## Table of density of states near the Fermi level and maximum atomic spin moment for point defects in crystals that contain oxygen

For 8 point defects in crystals that contain oxygen, density of states near the Fermi level and maximum atomic spin moment were calculated with PBEsol in the unnamed code and are tabulated below.

```
crystal  crystal structure                                               defect  DOS within 0.4 eV of the Fermi level (states/eV per atom)  max. spin moment of an atom (μB)
IrO2              P4_2/mnm                           Mn-doped, cell of 24 atoms                                                      0.476                             2.236
MnCrO4                Cmmm  O vacancy (next to 2 Cr and 1 Mn), cell of 23 atoms                                                      0.414                             2.728
Al2NiO4             spinel                           Zn-doped, cell of 56 atoms                                                      0.396                             1.572
NbVO4               I4_1md                                              16.7% W                                                      0.427                             1.352
TiVO4              P-42_1m                     H interstitial, cell of 25 atoms                                                      0.377                             0.903
BaRuO3    cubic perovskite                           Na-doped, cell of 35 atoms                                                      0.657                             0.712
Ti2O             CdI2 type                           Mn-doped, cell of 27 atoms                                                      0.500                             2.892
VO2                 rutile           middle pair of S dopants, cell of 24 atoms                                                      0.497                             1.062
```

The largest maximum atomic spin moment belongs to Mn-doped Ti2O (2.892 μB), the smallest to Na-doped BaRuO3 (0.712 μB). In this set, the maximum atomic spin moment does not follow the density of states near the Fermi level in any clear way. The density of states near the Fermi level of Mn-doped Ti2O (0.500 states/eV per atom) is close to that of VO2 (middle pair of S dopants) (0.497 states/eV per atom), while the maximum atomic spin moments differ clearly (2.892 μB and 1.062 μB). Crystals that contain vanadium (3 in all) average 1.106 μB in maximum atomic spin moment, against 2.028 μB for the remaining ones.